# Crystals of space group P3m1: calculated elastic constant C11 and formation energy

Below are 10 crystals of space group P3m1. For each one, UPET calculations at the PET-OMAD-S level give the elastic constant C11 and formation energy shown.

```
crystal      C11 (GPa)  formation energy (eV/atom)
ZnBeCdTe3        74.52                       -0.32
Zn7CdTe2S6      100.69                       -0.64
LuCuS2          118.25                       -1.30
Al3Ga5As5N3     125.00                       -0.26
AlB5Sb6         152.42                        0.37
ScAlB2N4        188.70                       -0.93
AlIn5N6         212.09                       -0.20
AlIn3N4         216.85                       -0.30
ZrGeC2          249.51                        0.25
HfTi5CN5        465.59                       -1.79
```

Knowing the elastic constant C11 of a crystal here tells you little about its formation energy. Of all entries, AlB5Sb6 shows the highest formation energy (0.37 eV/atom) and HfTi5CN5 the lowest (-1.79 eV/atom).